Band gaps across a set of crystals that contain silicon

Using HSEsol calculations run in VASP, the band gaps were determined for 11 crystals that contain silicon. The results are shown below. The crystal structures were not relaxed with the method used for the properties but, in a preceding step, with PBEsol. The column for the mean atomic mass requires no calculation, as its values are determined by the chemical formula alone.

```
crystal	mean atomic mass (u)	band gap (eV)
SiO2 (I4_1/amd)	20.0	8.11
SiO2 (P3_221)	20.0	7.59
SiGeN2O (P2_1)	28.9	5.39
Li2TiSiO5 (P4/nmm)	18.9	5.16
SiGeO4 (Cmmm)	27.5	5.07
SnSiO4 (C222_1)	35.1	4.78
Si5GeN8 (F-43m)	23.2	4.76
SnSiO4 (Cmmm)	35.1	3.97
LaNbSi2O8 (I-4m2)	34.7	3.88
SiGe (Pmma)	50.4	0.89
Mg2SiSe4 (spinel)	56.1	0.88
```

The band gap ranges from 0.88 eV for Mg2SiSe4 to 8.11 eV for SiO2 (I4_1/amd). Sorting the crystals by band gap reveals a general tendency for the mean atomic mass to be lower where the band gap is larger. Comparing SiGeN2O with Si5GeN8 shows a departure from the tendency: SiGeN2O has the larger band gap (5.39 eV versus 4.76 eV) but the higher mean atomic mass (28.9 u versus 23.2 u).